**Calculated values of density, formation energy and density of states near the Fermi level for crystals of space group I4/mmm**

The following table gives the density, formation energy and density of states near the Fermi level for 6 crystals of space group I4/mmm. These values come from PBEsol calculations carried out in GPAW 26.7.0. Mean atomic masses are obtained from the formula and are not results of the calculations.

```
crystal   density (g/cm³)  formation energy (eV/atom)  mean atomic mass (u)  DOS within 0.2 eV of the Fermi level (states/eV per atom)
Ba2Bi               6.178                      -0.815                   161                                                       0.67
AlIn3               6.624                       0.101                    93                                                       0.41
SrPd2Ge2            7.586                      -0.738                    89                                                       0.55
Ba2IrO4             8.356                      -1.964                    76                                                       0.52
CoPt2Si6            7.723                      -0.520                    69                                                       0.17
Ti3WC4              7.850                      -0.760                    47                                                       0.29
```

Values of the density of states near the Fermi level lie between 0.17 states/eV per atom, for CoPt2Si6, and 0.67 states/eV per atom, for Ba2Bi. Crystals with a higher mean atomic mass tend to have a higher density of states near the Fermi level as well. The trend does not hold for AlIn3 and SrPd2Ge2. Although the mean atomic mass of AlIn3 is higher (93 u compared with 89 u), its density of states near the Fermi level is lower, at 0.41 states/eV per atom against 0.55 states/eV per atom.